The table below lists the elastic constant C11, Fermi velocity and Young's modulus of 8 crystals of the Cu3Au type, all calculated with r2SCAN+rVV10 in the unnamed code.

```
crystal  C11 (GPa)  mean Fermi velocity (×10⁵ m/s)  Young's modulus (GPa)
LuMg3           45                           5.835                     39
Mg3Sc           46                           4.783                     40
Mg3Cd           58                          10.949                     48
Mg3Al           78                          10.488                     70
Co3W           453                           3.355                    424
HfIr3          462                           5.177                    441
NbIr3          581                           6.593                    563
TaIr3          598                           6.776                    581
```

No clear relation between the Fermi velocity and the elastic constant C11 is apparent in this table. Of all entries, Mg3Cd shows the highest Fermi velocity (10.949 ×10⁵ m/s). At the other end stands Co3W, with 3.355 ×10⁵ m/s. Splitting the table by whether the crystals contain magnesium gives mean Fermi velocities of 8.014 ×10⁵ m/s for those 4 and 5.475 ×10⁵ m/s for the rest.